The table below lists the calculated effective electron mass and effective hole mass of 12 crystals that contain sulfur, obtained with mBJ in VASP. Before these calculations, all structures were relaxed with PBEsol.

```
crystal,structure,electron mass (mₑ),hole mass (mₑ)
SnSO,P2_13,0.1,1.4
Cd3Hg3SeS5,Cm,0.2,0.4
GePbSeS,R3m,0.2,0.1
MgCdHgS3,P3m1,0.2,0.6
Zn4CdSeS4,R3m,0.3,0.6
Zn4CdS5,I-4m2,0.3,0.6
Mg4Te2SeS,P3m1,0.3,0.7
MgAg2GeS4,Ama2,0.3,0.6
Zn3CdS4,P3m1,0.3,0.9
Mg2SeS,R-3m,0.4,0.5
ZnSnS2,Pm,0.4,0.6
CdPbSeS,P3m1,0.5,0.8
```

The largest effective hole mass in the table belongs to SnSO (1.4 mₑ), and the smallest to GePbSeS (0.1 mₑ). Knowing the effective electron mass of a crystal here tells us little about its effective hole mass.